The table lists 14 crystals of space group P-3m1 with their elastic constant C44, elastic constant C12, minimum optical phonon frequency and Young's modulus. All values were calculated with MACE-MPA-0+D3(BJ) in MACE.

```
crystal      C44 (GPa)  C12 (GPa)  min. optical phonon at Γ (cm⁻¹)  Young's modulus (GPa)
Zr2Hf3S10            7         33                             12.3                   62.8
ZrHf4Se10           13         14                             13.1                   59.6
ZrTi2S6              9         33                             22.4                   63.5
Mg2In2Te2S3         11         28                             22.7                   41.7
Ga2TeSe             14         21                             22.8                   48.0
Mg2Ga2Te2S3          9         38                             28.4                   45.9
Mg2Al2Te2S3         11         34                             31.9                   49.2
GaInCu2O4           24         82                             42.0                  115.1
HfZnAl2O6           53        122                             57.0                  180.0
Sr3SeO2             43         41                             74.5                   85.6
SrCa2Se3            41         28                             83.8                   82.9
LuYAl2O6           143        121                             97.3                  222.2
Ce2SnO6            109        129                            100.3                  179.3
SrCa2S3             48         30                            103.6                   96.0
```

The elastic constant C44 and the minimum optical phonon frequency tend to rise together. A higher elastic constant C44 usually comes with a higher minimum optical phonon frequency. Compare ZrHf4Se10 with Mg2Ga2Te2S3. The elastic constant C44 is 13 GPa for ZrHf4Se10 and 9 GPa for Mg2Ga2Te2S3. The minimum optical phonon frequency is 13.1 cm⁻¹ for ZrHf4Se10 and 28.4 cm⁻¹ for Mg2Ga2Te2S3, so it is lower for the crystal with the higher elastic constant C44. Likewise, Ga2TeSe and Mg2Al2Te2S3 run against the tendency. For Ga2TeSe, the elastic constant C44 is 14 GPa and the minimum optical phonon frequency is 22.8 cm⁻¹. For Mg2Al2Te2S3, the values are 11 GPa and 31.9 cm⁻¹. So Ga2TeSe has the higher elastic constant C44 but the lower minimum optical phonon frequency. The minimum optical phonon frequency ranges from 12.3 cm⁻¹ for Zr2Hf3S10 to 103.6 cm⁻¹ for SrCa2S3. The 3 crystals that contain strontium have a mean minimum optical phonon frequency of 87.3 cm⁻¹. The others have a mean of 40.9 cm⁻¹. The series Mg2Al2Te2S3 31.9 cm⁻¹, Mg2Ga2Te2S3 28.4 cm⁻¹, Mg2In2Te2S3 22.7 cm⁻¹ replaces one element by the next one down its group. The minimum optical phonon frequency decreases at every step.